Computed values of longitudinal speed of sound, transverse speed of sound and volume per atom for crystals that contain scandium

This table presents the longitudinal speed of sound, transverse speed of sound and volume per atom of 20 crystals that contain scandium. The values were computed with MACE-MPA-0 using MACE.

```
crystal               longitudinal speed of sound (km/s)  transverse speed of sound (km/s)  volume per atom (Å³)
ScGaBi2O6 (R3)                                       4.3                             2.297                  13.5
KScPBr (R3m)                                         4.6                             2.506                  27.5
YScSb (P4/nmm)                                       4.8                             2.784                  25.9
KScHf2O6 (C2/m)                                      5.2                             2.828                  16.2
Sc2Sn2O7 (C2/m)                                      5.9                             2.836                  14.8
ScVGa2 (Pmmm)                                        5.1                             2.884                  16.3
Y2ScNbO7 (Cm)                                        6.1                             2.967                  16.4
ScGaCu2O4 (P-6m2)                                    6.1                             2.985                  12.4
ScPb2SbO6 (P4/mmm)                                   5.5                             3.122                  13.8
Sc2ZrPbO6 (Pmn2_1)                                   6.1                             3.197                  12.9
Sc2AlGa3PN5 (P3)                                     6.2                             3.342                  13.5
Sc4HfSi2GeO14 (Cm)                                   6.7                             3.350                  12.8
Sc2Al4FeGe2 (I4/mmm)                                 6.3                             3.611                  17.2
YScAlInN4 (Cm)                                       6.8                             3.744                  12.4
ScZn2PN4 (I-4)                                       7.2                             3.788                  11.6
Sc3InO6 (R-3)                                        7.5                             4.031                  12.3
Sc2AlInO6 (R3)                                       7.7                             4.153                  11.4
ScAlO3 (Imma)                                        8.6                             4.655                   9.7
Y3Sc2AlN6 (C2/m)                                     8.1                             4.739                  12.8
ScNb2VB4 (Amm2)                                      8.5                             4.893                  11.1
```

Among the crystals in the table, KScPBr has the largest volume per atom, at 27.5 Å³, while ScAlO3 has the smallest, at 9.7 Å³. As a rule, those crystals whose volume per atom is larger have a longitudinal speed of sound that is lower. An exception is Sc2Al4FeGe2 compared with ScGaBi2O6. Its volume per atom is larger: 17.2 Å³ versus 13.5 Å³. Its longitudinal speed of sound is higher: 6.3 km/s versus 4.3 km/s. With volumes per atom of 12.9 Å³ and 12.8 Å³, Sc2ZrPbO6 and Y3Sc2AlN6 are almost alike in this respect, whereas their longitudinal speeds of sound, 6.1 km/s and 8.1 km/s, are clearly apart. Not every crystal considered here is necessarily one that can be made, because calculations of this kind do not show this, and some exist only on paper.